For 11 crystals that contain silicon, the mean nearest-neighbour distance and Young's modulus were calculated with PBEsol, using the unnamed code, and are listed below.

| crystal | structure | mean nearest-neighbour distance (Å) | Young's modulus (GPa) |
|---|---|---|---|
| VMoSi4 | Cmmm | 2.561 | 384.0 |
| TiNb2Si2 | P4/mbm | 2.505 | 323.0 |
| Ru2SiGe | P2_1 | 2.411 | 258.7 |
| LiCoIrSi | R-3m | 2.361 | 313.3 |
| LiCoIrSi | P3m1 | 2.355 | 312.5 |
| Fe8Si7Ge | R3 | 2.268 | 357.1 |
| WMoSiN | Pmm2 | 2.255 | 265.8 |
| Fe6SiGeB | P-6 | 2.240 | 250.9 |
| Si7Ge4C | Cm | 2.228 | 141.1 |
| Si6Ge3Sn2C | P1 | 2.221 | 121.7 |
| VWSiC | Pmm2 | 2.216 | 265.8 |

As a tendency, the crystals with the higher Young's moduli also have the larger mean nearest-neighbour distances. Compared with Ru2SiGe, Fe8Si7Ge has a higher Young's modulus (357.1 GPa against 258.7 GPa) but a mean nearest-neighbour distance that is smaller (2.268 Å against 2.411 Å). This pair runs against the tendency. The comparison of VWSiC with Fe6SiGeB gives a further exception. Although the Young's modulus of VWSiC is higher (265.8 GPa against 250.9 GPa), its mean nearest-neighbour distance is smaller than that of Fe6SiGeB (2.216 Å against 2.240 Å). VMoSi4 shows the largest mean nearest-neighbour distance in the table, 2.561 Å. The smallest mean nearest-neighbour distance, 2.216 Å, belongs to VWSiC.